Ionisation energy and minimum direct gap for a set of films with (11-20) faces

The table below lists the ionisation energy and minimum direct gap of 13 films with (11-20) faces, as calculated with r2SCAN in VASP. Prior to these calculations, all structures were relaxed with PBEsol.

| crystal | crystal structure | film | ionisation energy (eV) | minimum direct gap (eV) |
|---|---|---|---|---|
| Ga5SbAs4(11-20) | R3m | 4.1 Å | 5.34 | 1.9 |
| SrZn2Sb2(11-20) | P-3m1 | 6.7 Å | 3.88 | 1.0 |
| Al2PN(11-20) | P3m1 | 6.9 Å | 5.50 | 2.0 |
| Zn2Cd2TeS3(11-20) | – | 8 Å, Te at the surface | 6.09 | 2.7 |
| Si2GeSn(11-20) | R3m | 4.1 Å, H-capped | 5.17 | 2.3 |
| Mg3TeSeS(11-20) | P3m1 | 10.6 Å | 5.82 | 2.8 |
| AgInTe2(11-20) | P3m1 | 9.1 Å | 5.33 | 1.2 |
| PbHCl(11-20) | P6_3/mmc | 5.9 Å | 4.34 | 1.0 |
| AgBr(11-20) | wurtzite | 4.4 Å | 6.05 | 2.5 |
| Ga4InSbAs4(11-20) | R3m | 6.2 Å | 5.09 | 0.6 |
| Mg3Te2S(11-20) | P3m1 | 4.4 Å | 6.01 | 3.2 |
| SiGe2(11-20) | P3m1 | 4.0 Å, H-capped | 5.12 | 2.4 |
| Al2O3(11-20) | R-3c | 4.8 Å | 7.00 | 3.6 |

Of the crystals listed, Al2O3(11-20) has the highest ionisation energy, at 7.00 eV, and SrZn2Sb2(11-20) the lowest ionisation energy, at 3.88 eV. A higher ionisation energy is, for the most part, accompanied by a larger minimum direct gap. Ga5SbAs4(11-20) departs from this trend. Its ionisation energy is higher than that of SiGe2(11-20) (5.34 eV against 5.12 eV), yet its minimum direct gap is smaller (1.9 eV against 2.4 eV). With an ionisation energy of 5.09 eV, Ga4InSbAs4(11-20) closely matches SiGe2(11-20) (5.12 eV), but the minimum direct gap of Ga4InSbAs4(11-20), 0.6 eV, is clearly distinct from the 2.4 eV of SiGe2(11-20). The mean ionisation energy is 4.77 eV among the 3 crystals that contain antimony and 5.64 eV among those that do not.